Computed distance to the site's neighbours and change in volume per atom of manganese-doped crystals

We calculated distance to the site's neighbours and change in volume per atom for 7 manganese-doped crystals. The method was PET-OMat-S, and the program was UPET 0.3.1.

```
crystal,crystal structure,defect,mean distance to neighbours (Å),change in volume (%)
InN,wurtzite,"Mn-doped, cell of 36 atoms",2.01,-1.30
IrO2,P4_2/mnm,"Mn-doped, cell of 24 atoms",2.03,-0.14
VCo2Sn,Heusler,"Mn-doped, cell of 32 atoms",2.64,-0.01
CaF2,fluorite,"Mn-doped, cell of 24 atoms",2.32,-1.82
VRu,CsCl type,"Mn-doped, cell of 32 atoms",2.65,0.06
Si,I4_1/amd,"Mn-doped, cell of 32 atoms",2.50,-0.09
NiCu2,fluorite,"Mn-doped, cell of 24 atoms",2.44,1.43
```

For the change in volume per atom, Mn-doped CaF2 marks the low end of the table and Mn-doped NiCu2 the high end. As a tendency, a larger change in volume per atom goes with a larger distance to the site's neighbours. The tendency does not hold for Mn-doped NiCu2 and Mn-doped VCo2Sn. Mn-doped NiCu2 has a larger change in volume per atom (1.43 % vs. −0.01 %). Its distance to the site's neighbours is nonetheless smaller (2.44 Å vs. 2.64 Å).